# Results for point defects in crystals that contain gallium: change in volume per atom and distance to the site's neighbours

This table summarises the change in volume per atom and distance to the site's neighbours of 11 point defects in crystals that contain gallium. Each value comes from a PBEsol calculation run in Quantum ESPRESSO 7.5.

```json
[
  {"crystal": "AlGa2Bi3", "crystal structure": "P3m1", "defect": "Tl-doped, cell of 24 atoms", "change in volume (%)": 2.0, "mean distance to neighbours (Å)": 2.9151},
  {"crystal": "Ga3SbP2", "crystal structure": "P3m1", "defect": "25% Te", "change in volume (%)": 0.9, "mean distance to neighbours (Å)": 2.6982},
  {"crystal": "Al2Ga2Sb3P", "crystal structure": "Pm", "defect": "16.7% Sn", "change in volume (%)": -0.3, "mean distance to neighbours (Å)": 2.6357},
  {"crystal": "Ga2In2SbP3", "crystal structure": "Amm2", "defect": "16.7% Si", "change in volume (%)": 0.2, "mean distance to neighbours (Å)": 2.5000},
  {"crystal": "Al2GaP2N", "crystal structure": "P3m1", "defect": "Hg-doped, cell of 24 atoms", "change in volume (%)": 1.8, "mean distance to neighbours (Å)": 2.4401},
  {"crystal": "AlGaInN3", "crystal structure": "P3m1", "defect": "11.1% Cd", "change in volume (%)": 1.3, "mean distance to neighbours (Å)": 2.2161},
  {"crystal": "GaInO3", "crystal structure": "P6_3/mmc", "defect": "25% Ge", "change in volume (%)": -1.0, "mean distance to neighbours (Å)": 2.1377},
  {"crystal": "Sc2GaInO6", "crystal structure": "R3", "defect": "Ge-doped, cell of 40 atoms", "change in volume (%)": 0.8, "mean distance to neighbours (Å)": 2.0598},
  {"crystal": "Ga2InN3", "crystal structure": "P3m1", "defect": "Sn-doped, cell of 36 atoms", "change in volume (%)": 0.1, "mean distance to neighbours (Å)": 2.0539},
  {"crystal": "Ga2In5N7", "crystal structure": "R3m", "defect": "6.67% Ge", "change in volume (%)": -1.1, "mean distance to neighbours (Å)": 1.9044},
  {"crystal": "AlGa5N6", "crystal structure": "P3m1", "defect": "20% Si", "change in volume (%)": -1.0, "mean distance to neighbours (Å)": 1.8629}
]
```

The distance to the site's neighbours and the change in volume per atom broadly move together: crystals with a larger distance to the site's neighbours mostly show a larger change in volume per atom. Al2Ga2Sb3P with 16.7% Sn and AlGaInN3 with 11.1% Cd go against this tendency. Al2Ga2Sb3P with 16.7% Sn has the larger distance to the site's neighbours (2.6357 Å against 2.2161 Å), yet its change in volume per atom is smaller (-0.3 % against 1.3 %). A second departure from the trend is found for Ga3SbP2 with 25% Te and Hg-doped Al2GaP2N. Although the distance to the site's neighbours of Ga3SbP2 with 25% Te is larger (2.6982 Å compared with 2.4401 Å), its change in volume per atom is smaller, at 0.9 % against 1.8 % for Hg-doped Al2GaP2N. Of the crystals listed, Tl-doped AlGa2Bi3 has the largest distance to the site's neighbours (2.9151 Å) and AlGa5N6 with 20% Si the smallest (1.8629 Å).